A table of calculated band gap and mean nearest-neighbour distance for crystals with the wurtzite structure

We calculated the band gap and mean nearest-neighbour distance of 15 crystals with the wurtzite structure with r2SCAN+SOC, using the unnamed plane-wave code, and collected the results in the table below.

```
crystal  band gap (eV)  mean nearest-neighbour distance (Å)
InSb             0.000                                2.837
BN               5.745                                1.561
CdTe             0.950                                2.839
CdSe             0.992                                2.655
GaSn             0.000                                2.617
HgSe             0.000                                2.666
GeSn             0.000                                2.649
CdS              1.621                                2.543
GeC              2.690                                1.974
AcN              0.287                                2.536
GaN              2.349                                1.946
AlN              4.879                                1.888
WN               0.000                                1.994
LaN              1.442                                2.444
ZnSe             1.796                                2.453
```

Among these crystals, the mean nearest-neighbour distance was largest for CdTe, with 2.839 Å, and smallest for BN, with 1.561 Å. Crystals with a larger band gap mostly showed a smaller mean nearest-neighbour distance. The comparison of CdSe with WN ran counter to this: a band gap of 0.992 eV against 0.000 eV came with a mean nearest-neighbour distance of 2.655 Å against 1.994 Å, so the mean nearest-neighbour distance of CdSe was larger. CdTe and GaSn formed a further exception: the band gap of CdTe was larger (0.950 eV against 0.000 eV), whereas its mean nearest-neighbour distance was larger (2.839 Å against 2.617 Å).